Computed band gaps of crystals of three elements

The table covers 7 crystals of three elements. Their band gaps were not measured but calculated, using PBEsol as implemented in GPAW 26.7.0 with local orbitals. All crystal structures came from an earlier relaxation with HSE06. Unlike the other columns, the mean atomic mass came directly from the formula of each crystal.

| crystal | band gap (eV) | mean atomic mass (u) |
|---|---|---|
| LiNbSe3 (R3c) | 0.687 | 67.4 |
| Ta2ZnO6 (P4_2/mnm) | 2.707 | 58.1 |
| InAgS2 (I-42d) | 0.343 | 71.7 |
| ZnSnP2 (I-42d) | 0.805 | 61.5 |
| Ga4SbAs3 (Pm) | 0.000 | 78.2 |
| Sc2GeTe4 (I-4m2) | 0.252 | 96.1 |
| LiAsSe2 (R3m) | 0.490 | 60.0 |

Of all entries, Ta2ZnO6 had the largest band gap, at 2.707 eV, and Ga4SbAs3 the smallest, at 0.000 eV. Where the band gap was larger, the mean atomic mass was mostly lower. Not every pair followed it. LiNbSe3 had a larger band gap than LiAsSe2 (0.687 eV against 0.490 eV), but a mean atomic mass of 67.4 u, which was higher than the 60.0 u of LiAsSe2.